## Linear thermal expansion coefficient at 300 K, Young's modulus, Grüneisen parameter and density of crystals that contain nickel, calculated values

Using PBEsol in VASP, we calculated the linear thermal expansion coefficient at 300 K, Young's modulus, Grüneisen parameter and density of 21 crystals that contain nickel, which the table below summarizes.

| crystal | linear thermal expansion at 300 K (×10⁻⁶/K) | Young's modulus (GPa) | Grüneisen parameter at 300 K | density (g/cm³) |
|---|---|---|---|---|
| Ni2Si (I4/mmm) | 8.35 | 135.44 | 1.532 | 6.7 |
| LiNi2P2 (I4/mmm) | 11.83 | 125.27 | 1.612 | 4.9 |
| NiRu (P4/mmm) | 8.64 | 344.20 | 2.209 | 11.1 |
| Hf3TiNi4Sn4 (P-43m) | 8.09 | 204.17 | 1.564 | 10.0 |
| AlGaNi2 (Heusler) | 13.46 | 167.29 | 2.173 | 7.6 |
| ScInNi2 (Heusler) | 13.21 | 153.36 | 1.980 | 7.8 |
| NiCu2Ag (P4/mmm) | 13.99 | 146.71 | 2.146 | 9.8 |
| LiNi2Si (Heusler) | 11.82 | 183.34 | 1.715 | 6.1 |
| LaNi2Si2 (I4/mmm) | 10.17 | 162.72 | 1.656 | 6.5 |
| Al2NiCu (Heusler) | 13.78 | 175.33 | 2.068 | 6.0 |
| Al2NiCu (R3m) | 16.17 | 142.37 | 2.057 | 5.6 |
| TiAlNiRu (P4mm) | 8.52 | 250.23 | 1.765 | 7.4 |
| HfNi (Cmcm) | 8.25 | 96.33 | 1.577 | 12.6 |
| Ga3NiRu2 (P-3m1) | 10.32 | 234.81 | 2.154 | 10.1 |
| Y3ScNi4Bi4 (P-43m) | 11.41 | 139.63 | 1.691 | 9.0 |
| Sc2NiPdSb2 (P-4m2) | 9.71 | 152.59 | 1.656 | 7.0 |
| NiCu2Hg (P4/mmm) | 15.32 | 155.57 | 2.381 | 12.2 |
| ZrNiRuSi2 (I-4m2) | 7.45 | 254.02 | 1.727 | 7.1 |
| Al2NiOs (P4/mmm) | 8.37 | 304.82 | 1.838 | 9.9 |
| Ti4Ni3PtGe4 (P-43m) | 7.77 | 208.32 | 1.526 | 7.7 |
| ZnNiAu2 (P4/mmm) | 14.38 | 141.66 | 2.643 | 15.0 |

A larger linear thermal expansion coefficient at 300 K is, in most cases, accompanied by a larger Grüneisen parameter. Compared with Al2NiOs, LiNi2P2 has a larger linear thermal expansion coefficient at 300 K (11.83 ×10⁻⁶/K against 8.37 ×10⁻⁶/K) but a smaller Grüneisen parameter (1.612 against 1.838), contrary to the trend. A further exception involves ScInNi2 and NiRu: ScInNi2 has the larger linear thermal expansion coefficient at 300 K (13.21 ×10⁻⁶/K against 8.64 ×10⁻⁶/K for NiRu), while its Grüneisen parameter (1.980) is smaller than that of NiRu (2.209). The mean Grüneisen parameter is 2.163 among the 4 crystals that contain copper and 1.825 among the rest. Of the crystals in the table, ZnNiAu2 has the largest Grüneisen parameter (2.643) and Ti4Ni3PtGe4 the smallest Grüneisen parameter (1.526).